**Lattice parameter b and density in crystals of space group Pmm2 that contain iodine**

The table lists the lattice parameter b and density of 15 crystals of space group Pmm2 that contain iodine, calculated with PBEsol in Quantum ESPRESSO.

| crystal | b (Å) | density (g/cm³) |
|---|---|---|
| Y2HSe2I | 3.8721 | 5.52 |
| CaMgAsI | 4.7089 | 3.09 |
| SrPbAsI | 5.1009 | 4.62 |
| AuAsPI | 3.8880 | 7.86 |
| MgZnPI | 4.3034 | 3.77 |
| Ca2Mg2As2IBr | 4.7155 | 2.98 |
| AgAsPI | 4.3685 | 6.20 |
| KCuAgI3 | 4.3300 | 5.08 |
| MgNiPI | 4.2154 | 4.22 |
| MgCuPI | 4.2751 | 4.08 |
| La2HSe2I | 4.0968 | 5.91 |
| BaCaIN | 4.2237 | 4.05 |
| Ca6As2IBr3Cl2 | 5.9190 | 3.42 |
| CuAuICl | 4.1658 | 6.92 |
| BaCaAsI | 5.0120 | 3.41 |

The data show a tendency for the density to be lower in crystals whose lattice parameter b is larger. AgAsPI and MgNiPI run counter to this trend. The lattice parameter b is 4.3685 Å for AgAsPI and 4.2154 Å for MgNiPI, whereas the density is 6.20 g/cm³ and 4.22 g/cm³, so that the density of AgAsPI is higher despite its larger lattice parameter b.

Separating the 5 crystals that contain calcium from the others gives mean lattice parameter b values of 4.9158 Å and 4.2616 Å, respectively. Ca6As2IBr3Cl2 has the largest lattice parameter b in the table (5.9190 Å), and Y2HSe2I the smallest lattice parameter b (3.8721 Å).